This table contains calculated density of states near the Fermi level and degree of spin polarisation near the Fermi level for 8 crystals that contain iron. Method: OFR2. Program: VASP.

| crystal | structure | DOS within 0.2 eV of the Fermi level (states/eV per atom) | degree of spin polarisation (%) |
|---|---|---|---|
| FeSb | P6/mmm | 0.772 | 34 |
| Fe3Pt | Cu3Au type | 1.075 | 64 |
| Fe3Sn | Cu3Au type | 0.656 | 9 |
| Fe2Ni2Pt5Si | P4/mmm | 0.924 | 51 |
| FeNi | P4/mmm | 0.590 | 43 |
| FeSn | P6/mmm | 0.664 | 13 |
| InFe | P6/mmm | 0.525 | 34 |
| Fe2Ni2Pd5Si | P4/mmm | 0.987 | 66 |

Where the density of states near the Fermi level is higher, the degree of spin polarisation near the Fermi level is mostly higher as well. An exception is Fe3Sn: its density of states near the Fermi level is higher than that of InFe (0.656 states/eV per atom against 0.525 states/eV per atom), but its degree of spin polarisation near the Fermi level is lower (9 % against 34 %).

Averaged over the 3 crystals that contain nickel, the degree of spin polarisation near the Fermi level is 53 %. Over the others it is 31 %. Of all entries, Fe2Ni2Pd5Si has the highest degree of spin polarisation near the Fermi level, 66 %, and Fe3Sn the lowest degree of spin polarisation near the Fermi level, 9 %.